## A computational survey of volumes per atom in crystals of space group P4/nmm that contain nitrogen

For 13 crystals of space group P4/nmm that contain nitrogen, the volumes per atom were determined by calculation. The method was PET-OMAD-S and the code was UPET. Values of the mean atomic mass are derived from the formula rather than from the calculations.

```
crystal  mean atomic mass (u)  volume per atom (Å³)
Al2GaN3                 27.62                  8.68
VRuN                    55.34                 10.21
InAlN2                  42.45                 10.64
Ta2CN                   96.98                 10.73
NbCrN                   52.97                 10.94
TiV2N                   40.94                 11.36
TiWN                    81.90                 11.81
AlWN                    74.94                 12.10
TiMo2N                  63.44                 12.49
CaSiBN                  23.25                 12.49
HfTaN                  124.48                 14.15
CaGaN                   41.27                 15.52
BaZrN2                  64.14                 17.85
```

BaZrN2 shows the largest volume per atom of the set (17.85 Å³). At the other end lies Al2GaN3, with 8.68 Å³. The data provide no clear evidence of a correlation between the volume per atom and the mean atomic mass. Among the 3 crystals that contain aluminium, the mean volume per atom is 10.47 Å³. The remaining crystals have a mean of 12.76 Å³. For InAlN2 and Ta2CN, the volume per atom differs only slightly (10.64 Å³ versus 10.73 Å³), while the mean atomic mass differs clearly (42.45 u versus 96.98 u).